### Crystals that contain aluminium: calculated band gap and effective hole mass

Using GPAW 26.7.0 with LDA, the band gap and effective hole mass were calculated for 7 crystals that contain aluminium, and the table below presents them side by side. It should be kept in mind that the geometries come from a prior relaxation with PBE.

```
crystal     structure  band gap (eV)  hole mass (mₑ)
GaAlN2         Pmn2_1          2.866            0.61
SrHfAl2O6       P-3m1          2.606            1.43
AlGa2N3          P3m1          2.320            0.45
Al5GaAs5P          Pm          1.228            0.35
Al2GaAs2P        P3m1          1.107            0.16
Sc2Al3InN6       Amm2          0.516            0.59
Al10SbAsP8         Pm          0.352            0.31
```

The table suggests that the effective hole mass follows the band gap in the same direction, so that a larger band gap generally goes along with a larger effective hole mass. Compare Al5GaAs5P with Sc2Al3InN6: Al5GaAs5P has the larger band gap, 1.228 eV against 0.516 eV, while its effective hole mass of 0.35 mₑ is smaller than the 0.59 mₑ of Sc2Al3InN6. The 3 crystals that contain phosphorus have a mean band gap of 0.896 eV, compared with 2.077 eV for the remaining ones. The band gap ranges from 0.352 eV for Al10SbAsP8 up to 2.866 eV for GaAlN2, so these two crystals mark the smallest and the largest band gap in the table.